Crystals that contain phosphorus: density and mean nearest-neighbour distance

Listed are 18 crystals that contain phosphorus together with their density and mean nearest-neighbour distance. The numbers come from calculations with LDA, run in SIESTA. Keep in mind that the mean atomic mass is simply worked out from the formula and is not an output of the calculations.

```
crystal      structure  density (g/cm³)  mean atomic mass (u)  mean nearest-neighbour distance (Å)
BaPb2P2          P-3m1             7.05                   123                                 2.87
WPBr             P-6m2             9.35                    98                                 2.53
ZrZn4Bi2P2      P4/mmm             7.26                    93                                 2.49
Al3Ga2Sb4P         R3m             4.59                    74                                 2.55
InP           P4_2/mnm             4.58                    73                                 2.51
Ga4In2As3P3         Cm             5.00                    69                                 2.41
ScIn2AsP2        P-6m2             4.33                    69                                 2.54
AlSb2AsP2           Cm             4.29                    68                                 2.47
AlIn2AsP2           Cm             4.51                    66                                 2.44
AlIn2P3          I-4m2             4.14                    58                                 2.45
Ga4AsPN2          Imm2             4.48                    52                                 2.10
Ca4SbPO           I4mm             3.48                    47                                 2.55
AlGa5PN5          P3m1             5.39                    40                                 1.96
InB4P5             R3m             3.81                    31                                 2.01
AlB7P8            Imm2             2.23                    22                                 1.89
Al3P5N8           Pmm2             3.19                    22                                 1.74
Li4PCl            R-3m             1.52                    16                                 2.41
AlB6PN6           Fmm2             2.42                    15                                 1.49
```

- The mean nearest-neighbour distance mostly follows the mean atomic mass. Crystals whose mean atomic mass is higher generally show a larger mean nearest-neighbour distance.
- Compare Ga4In2As3P3 with Ca4SbPO. The mean atomic mass is 69 u for Ga4In2As3P3 and 47 u for Ca4SbPO, so Ga4In2As3P3 has the higher mean atomic mass. Even so, its mean nearest-neighbour distance is smaller: 2.41 Å against 2.55 Å.
- There is also an exception in AlGa5PN5 relative to Li4PCl. Its mean atomic mass of 40 u is higher than the 16 u of Li4PCl, but its mean nearest-neighbour distance of 1.96 Å is smaller than Li4PCl's 2.41 Å.